## Data brief: maximum shift of a host atom, outward shift of the neighbours and defect formation energy of oxygen vacancies in crystals that contain oxygen

The maximum shift of a host atom, outward shift of the neighbours and defect formation energy of 16 oxygen vacancies in crystals that contain oxygen were computed at the PET-OMat-S level with UPET. The table below gives the results.

```
crystal  crystal structure                                                                defect  max. shift of a host atom (Å)  mean outward shift of neighbours (Å)  defect formation energy (eV)
La2O3               P6/mmm   O vacancy, +2% biaxial strain in the (0001) plane, cell of 29 atoms                           0.11                                  0.10                           0.5
ReO3             ReO3 type                                           O vacancy, cell of 31 atoms                           0.07                                  0.06                           1.7
Zr4O                   R-3                             O vacancy (site 2 of 2), cell of 29 atoms                           0.05                                  0.01                           0.1
MgO              rock salt                                           O vacancy, cell of 53 atoms                           0.01                                  0.00                           1.6
Al2O3                  R-3                                           O vacancy, cell of 39 atoms                           0.21                                 -0.04                           1.8
GeO2              P4_2/mnm                                           O vacancy, cell of 23 atoms                           0.13                                 -0.05                           2.0
Ta2O5                 Cmmm                             O vacancy (site 3 of 3), cell of 27 atoms                           0.22                                 -0.06                           2.4
SnO2              P4_2/mnm                                           O vacancy, cell of 23 atoms                           0.12                                 -0.06                           1.5
HfO2              P4_2/nmc                                           O vacancy, cell of 23 atoms                           0.08                                 -0.07                           0.9
Ga2O3                 R-3c                                           O vacancy, cell of 39 atoms                           0.34                                 -0.10                           1.6
CuO               P4_2/mmc  O vacancy, +1.5% biaxial strain in the (001) plane, cell of 31 atoms                           0.13                                 -0.10                           0.7
Ag2O3                 Fdd2                             O vacancy (2-fold site), cell of 29 atoms                           0.15                                 -0.12                           0.2
IrO2                rutile                                           O vacancy, cell of 23 atoms                           0.20                                 -0.13                           2.2
LiO               P6_3/mmc                                           O vacancy, cell of 31 atoms                           0.18                                 -0.15                          -2.0
ZnO               wurtzite                                           O vacancy, cell of 35 atoms                           0.22                                 -0.19                           0.9
CdO               wurtzite                                           O vacancy, cell of 35 atoms                           0.28                                 -0.21                           0.5
```

The largest maximum shift of a host atom in the table belonged to the O vacancy in Ga2O3 (0.34 Å), the smallest to the O vacancy in MgO (0.01 Å). Where the maximum shift of a host atom was larger, the outward shift of the neighbours was usually smaller. The O vacancy in Al2O3 (maximum shift of a host atom 0.21 Å, outward shift of the neighbours -0.04 Å) and the O vacancy in CuO (maximum shift of a host atom 0.13 Å, outward shift of the neighbours -0.10 Å) did not fit: the crystal with the larger maximum shift of a host atom had the larger outward shift of the neighbours.